Listed below are the Debye temperature and formation energy of 13 crystals that contain cadmium, as calculated with SevenNet-0 in SevenNet.

```
crystal      structure  elastic Debye temperature (K)  formation energy (eV/atom)
Mg6CdSn         P4/mmm                            167                       -0.09
Cd2SiGeAs4         I-4                            196                       -0.12
ZnCd2HgTe4        P3m1                            135                       -0.40
Cd2PbTe2Se        Imm2                            106                       -0.47
Cd8Te4SeS3        P3m1                            146                       -0.53
ZnCd2TeS2         Imm2                            186                       -0.58
MgCd3Te2Se2       P3m1                            156                       -0.69
ZnCdO2             R3m                            285                       -1.21
Zn3CdO4          P-43m                            331                       -1.34
MgZn6CdO8           Pm                            374                       -1.55
AlInCdO4           R3m                            350                       -1.91
CdF2          fluorite                            252                       -2.16
ZnCdSi2O6         C2/c                            428                       -2.20
```

In most cases, the crystal with the higher formation energy has the lower Debye temperature. This does not hold for Mg6CdSn and Cd2PbTe2Se. The formation energy of Mg6CdSn is higher (-0.09 eV/atom against -0.47 eV/atom), but its Debye temperature of 167 K is higher than the 106 K of Cd2PbTe2Se.